### Table of work function and density of states near the Fermi level for films with (001) faces that contain antimony

The table listed the work function and density of states near the Fermi level of 11 films with (001) faces that contain antimony, calculated with r2SCAN in VASP 6.6.1. Before these calculations, all structures had been relaxed using PBEsol.

```
crystal         crystal structure                     film  work function (eV)  DOS within 0.2 eV of the Fermi level (states/eV per atom)
SbTe2I(001)                  Pmma                    5.7 Å               5.256                                                       0.27
PtSb2(001)                   Pa-3                    9.7 Å               4.747                                                       0.28
Au3Sn8Sb4(001)                  –  10 Å, Sb at the surface               4.299                                                       0.31
AuSb2(001)                   Pa-3                   13.3 Å               4.508                                                       0.35
InAu3BiSb(001)             P2_1/m                    8.8 Å               4.370                                                       0.38
NiSbS(001)                  P2_13                   11.7 Å               4.753                                                       0.39
In2AuSb2(001)                P2/c                    5.7 Å               3.952                                                       0.39
CrSb2(001)                   Pnnm                    7.8 Å               4.439                                                       0.42
CoSb2(001)                 P2_1/c                    5.8 Å               4.311                                                       0.50
Zr3GaSb2(001)                   –   8 Å, Ga at the surface               3.555                                                       0.60
Zr3PbSb2(001)                   –   8 Å, Pb at the surface               3.855                                                       0.76
```

Crystals with a larger work function tended to have a lower density of states near the Fermi level. The tendency did not hold for NiSbS(001) and Au3Sn8Sb4(001). With a larger work function (4.753 eV against 4.299 eV), NiSbS(001) nevertheless had the higher density of states near the Fermi level of the two (0.39 states/eV per atom against 0.31 states/eV per atom).